Crystals that contain hafnium: effective electron mass and band gap

Listed below are 14 crystals that contain hafnium together with their effective electron mass and band gap. These values were obtained from calculations with rev-vdW-DF2 performed in CP2K 2026.2. The atomic positions and cell shapes were taken from an earlier relaxation with r2SCAN. The mean atomic mass required no calculation of the crystal and was obtained from the formula alone.

```
crystal             structure  electron mass (mₑ)  mean atomic mass (u)  band gap (eV)
Ba4Zr3HfS12               P-1                0.28                  69.3            1.0
Ba2ZrHfS6              P2_1/c                0.28                  73.7            1.1
BaHfS3                   Pnma                0.28                  82.4            1.2
Ba4ZrHf3S12               P-1                0.28                  78.0            1.2
HfZnAl2N4                  Pm                0.33                  44.2            2.5
HfGeTe4                Cmc2_1                0.33                 126.9            0.4
Ba2ZrHfO6               Fm-3m                0.47                  64.0            3.3
Sr3Zr2HfO9             P4/mmm                0.49                  51.2            3.4
CaHfO3       cubic perovskite                0.51                  53.3            3.7
HfSi3O8                  P2/m                0.79                  32.6            1.8
Zr2HfTiO8                C222                0.84                  44.7            2.9
Hf3Si3N8                   R3                0.90                  52.3            2.8
Hf3N2O3                  Cmcm                0.93                  76.4            3.4
Zr2HfTiO8               I-42m                2.93                  44.7            3.4
```

The band gap was largest for CaHfO3, at 3.7 eV, and smallest for HfGeTe4, at 0.4 eV. On the whole, the effective electron mass increased with the band gap, so that crystals with a larger band gap mostly had a larger effective electron mass. A comparison of Sr3Zr2HfO9 and Hf3Si3N8 gave a contrary result: Sr3Zr2HfO9 had a larger band gap (3.4 eV, against 2.8 eV for Hf3Si3N8), but its effective electron mass was smaller (0.49 mₑ, against 0.90 mₑ). A further exception was BaHfS3, which had a larger band gap than HfGeTe4 (1.2 eV against 0.4 eV), yet its effective electron mass of 0.28 mₑ was smaller than that of HfGeTe4, at 0.33 mₑ.